# Net spin moment per atom, degree of spin polarisation near the Fermi level and density of states near the Fermi level in crystals that contain cobalt

Calculations with WC in Quantum ESPRESSO 7.5 give the net spin moment per atom, degree of spin polarisation near the Fermi level and density of states near the Fermi level shown here. The set holds 17 crystals that contain cobalt. Before these calculations, the crystal structures had been relaxed with another method, PBEsol. The mean atomic mass is not a calculated result. It follows from the formula. Keep in mind one limit. These calculations cannot tell whether every crystal here can be made. Some of them exist only on paper.

| crystal | mean atomic mass (u) | net moment per atom (μB) | degree of spin polarisation (%) | DOS within 0.2 eV of the Fermi level (states/eV per atom) |
|---|---|---|---|---|
| FeCoNi (Imm2) | 57.8 | 1.6 | 70.6 | 1.08 |
| Co2NiRh (P4/mmm) | 69.9 | 1.2 | 52.1 | 1.30 |
| CoNi3 (P6_3/mmc) | 58.8 | 1.0 | 79.5 | 1.50 |
| CoNi3 (Cu3Au type) | 58.8 | 0.9 | 80.0 | 1.49 |
| CoCu (Cmmm) | 61.2 | 0.8 | 66.6 | 0.97 |
| BaCoSeO (Cmcm) | 72.8 | 0.7 | 70.9 | 0.56 |
| CoAg2 (fluorite) | 91.6 | 0.6 | 85.0 | 1.88 |
| CoCu2 (I4/mmm) | 62.0 | 0.5 | 61.4 | 0.83 |
| CoNi2Cu2 (R-3m) | 60.7 | 0.5 | 64.1 | 0.95 |
| Co3PdB2 (Fmm2) | 50.8 | 0.5 | 55.3 | 1.15 |
| CoCu5 (R-3m) | 62.8 | 0.3 | 66.3 | 0.96 |
| FeCoB2 (Pmc2_1) | 34.1 | 0.3 | 64.8 | 0.57 |
| CoAs (wurtzite) | 66.9 | 0.2 | 25.9 | 0.88 |
| Ti2CoCu (P4/mmm) | 54.6 | 0.1 | 0.5 | 1.24 |
| MnCoNi2B4 (Pm) | 34.3 | 0.1 | 2.5 | 0.44 |
| CoRu3Si3Ge (Pm) | 64.9 | 0.0 | 0.1 | 0.58 |
| HfCoIrSi2 (Cmme) | 97.2 | 0.0 | 3.9 | 0.47 |

A similar degree of spin polarisation near the Fermi level does not mean a similar net spin moment per atom. FeCoNi and BaCoSeO show this: 70.6 % and 70.9 %, but 1.6 μB and 0.7 μB. Crystals with a higher degree of spin polarisation near the Fermi level mostly have a larger net spin moment per atom as well. The trend is not strict. Take CoAg2 and Co2NiRh. CoAg2 has the higher degree of spin polarisation near the Fermi level, 85.0 % against 52.1 %. But its net spin moment per atom is smaller, 0.6 μB against 1.2 μB. Another case goes against the trend. Compare CoNi3 (Cu3Au type) with FeCoNi. For degree of spin polarisation near the Fermi level, CoNi3 (Cu3Au type) leads with 80.0 %, while FeCoNi has 70.6 %. For net spin moment per atom, the order does not follow: CoNi3 (Cu3Au type) has 0.9 μB, FeCoNi has 1.6 μB, so the value for CoNi3 (Cu3Au type) is smaller. Group the crystals by whether they contain nickel. There are 6 that do, with a mean net spin moment per atom of 0.9 μB. The others have a mean of 0.4 μB.